The table lists the formation energy and Drude plasma energy of 15 crystals of two elements, all calculated with PBEsol in VASP.

\begin{tabular}{lrrr}
\hline
crystal & structure & formation energy (eV/atom) & Drude plasma energy (eV) \\
\hline
BaGe & Cmcm & -0.63 & 2.06 \\
TiIn & Pmma & -0.15 & 3.42 \\
RhO2 & rutile & -0.95 & 3.75 \\
LuI2 & fluorite & -1.03 & 3.86 \\
Ti3Cu2 & I4/mmm & -0.08 & 4.02 \\
ZrAu & P4/nmm & -0.58 & 4.56 \\
ScH2 & fluorite & -0.76 & 4.79 \\
Ni3Cu & P-6m2 & 0.03 & 5.62 \\
AlMo3 & Fm-3m & 0.01 & 5.96 \\
NiRu & P-3m1 & 0.10 & 6.02 \\
NiW & P4/mmm & 0.05 & 6.48 \\
Cu3Pt & R-3m & -0.06 & 7.34 \\
LiCu3 & Cu3Au type & -0.01 & 7.67 \\
TaMo & Cmmm & -0.10 & 8.03 \\
Zn5Be & R32 & 0.09 & 8.51 \\
\hline
\end{tabular}

The highest formation energy in the table, 0.10 eV/atom, was found for NiRu. The lowest, −1.03 eV/atom, was found for LuI2. Crystals with a higher formation energy mostly had a higher Drude plasma energy as well. One counterexample was Ni3Cu, whose formation energy of 0.03 eV/atom was higher than that of TaMo, at −0.10 eV/atom. Its Drude plasma energy, 5.62 eV, was nevertheless lower than the 8.03 eV found for TaMo. Another exception concerned BaGe and LuI2. Although BaGe had the higher formation energy, at −0.63 eV/atom against −1.03 eV/atom, its Drude plasma energy was lower, at 2.06 eV against 3.86 eV for LuI2. Splitting the table into the 3 crystals that contain nickel and the rest gave mean formation energies of 0.06 eV/atom and −0.35 eV/atom.